## Table of density of states near the Fermi level and mean nearest-neighbour distance for crystals of two elements

This entry collects density of states near the Fermi level and mean nearest-neighbour distance for 8 crystals of two elements. None of the values is measured: I calculated all of them in GPAW 26.7.0 with PBEsol.

| crystal | structure | DOS within 0.2 eV of the Fermi level (states/eV per atom) | mean nearest-neighbour distance (Å) |
|---|---|---|---|
| IrO2 | I4_1/amd | 0.597 | 1.973 |
| YO | zinc blende | 0.757 | 2.257 |
| VNi3 | I4/mmm | 0.664 | 2.465 |
| TaAs | P-62m | 0.369 | 2.514 |
| NiTe2 | CdI2 type | 0.526 | 2.558 |
| LuCu5 | F-43m | 0.541 | 2.566 |
| LuS | NiAs type | 0.588 | 2.687 |
| InS | CsCl type | 0.240 | 2.949 |

A higher density of states near the Fermi level mostly goes with a smaller mean nearest-neighbour distance in this table. LuS has a higher density of states near the Fermi level than TaAs (0.588 states/eV per atom against 0.369 states/eV per atom), yet its mean nearest-neighbour distance is larger: 2.687 Å against 2.514 Å. A near match in density of states near the Fermi level (0.597 states/eV per atom for IrO2, 0.588 states/eV per atom for LuS) does not bring a match in mean nearest-neighbour distance, which is 1.973 Å and 2.687 Å respectively.